**Crystals of space group P3m1: computed elastic constant C11, Poisson's ratio and longitudinal speed of sound**

Using LAMMPS 22 Jul 2025 at the Stillinger-Weber level, we obtain the elastic constant C11, Poisson's ratio and longitudinal speed of sound of 8 crystals of space group P3m1, listed in the table.

```
crystal,C11 (GPa),Poisson's ratio,longitudinal speed of sound (km/s)
Hg6Te2Se3S,70.5,0.347,2.96
Cd2HgTe2Se,75.3,0.306,3.32
ZnCd2Te3,79.9,0.311,3.55
Cd3HgTeSe3,81.0,0.287,3.56
ZnCd2Se3,107.9,0.279,4.17
Zn6CdHgS8,124.5,0.344,5.04
ZnCd2S3,133.5,0.269,5.23
Zn5CdSeS5,124.7,0.327,5.27
```

Crystals with a higher elastic constant C11 mostly have a higher longitudinal speed of sound as well. A comparison of ZnCd2S3 and Zn5CdSeS5 runs against this tendency. ZnCd2S3 has the higher elastic constant C11 of the two (133.5 GPa against 124.7 GPa), while its longitudinal speed of sound (5.23 km/s) is lower than that of Zn5CdSeS5 (5.27 km/s).